For 10 crystals that contain oxygen I ran MACE-MPA-0+D3(BJ) calculations in MACE 0.3.16. The table shows the resulting mean nearest-neighbour distance, formation energy and density. The average atomic mass is fixed by the formula, so it doesn't depend on the calculations.

| crystal | mean nearest-neighbour distance (Å) | formation energy (eV/atom) | density (g/cm³) | mean atomic mass (u) |
|---|---|---|---|---|
| ZrHfO4 (Pnc2) | 2.05 | -3.659 | 7.4 | 55.62 |
| BaSc2HfO6 (R32) | 2.07 | -3.397 | 6.3 | 50.17 |
| Sr2TiSnO6 (Fm-3m) | 2.13 | -2.936 | 5.7 | 43.78 |
| Sr2ScNbO6 (P4/mmm) | 2.15 | -3.262 | 5.0 | 40.91 |
| MgZn4O5 (I4/mmm) | 2.13 | -1.781 | 6.2 | 36.58 |
| Zr2SiGeO8 (R3m) | 1.74 | -2.728 | 2.3 | 34.26 |
| ZrSiO4 (P4/nbm) | 1.77 | -3.216 | 5.1 | 30.55 |
| AlHO2 (Pmmn) | 1.43 | -2.477 | 3.0 | 15.00 |
| LiHO (R3m) | 1.32 | -1.683 | 1.7 | 7.98 |
| H2O (C222_1) | 1.08 | -1.223 | 1.2 | 6.00 |

The density and the mean atomic mass follow each other fairly well: a higher density mostly means a higher mean atomic mass, with some exceptions. One case that doesn't fit is MgZn4O5 compared with Sr2TiSnO6. The density of MgZn4O5 is 6.2 g/cm³ and that of Sr2TiSnO6 is 5.7 g/cm³, but the mean atomic mass of MgZn4O5 (36.58 u) is lower than the 43.78 u of Sr2TiSnO6. The density of Sr2TiSnO6 is lower than that of MgZn4O5 despite its heavier atoms, simply because the volume per atom of Sr2TiSnO6 is 12.74 Å³, against 9.86 Å³ for MgZn4O5. I get the highest density for ZrHfO4, 7.4 g/cm³, and the lowest density for H2O, 1.2 g/cm³. The 3 crystals that contain hydrogen have a mean density of 2.0 g/cm³, the others one of 5.4 g/cm³.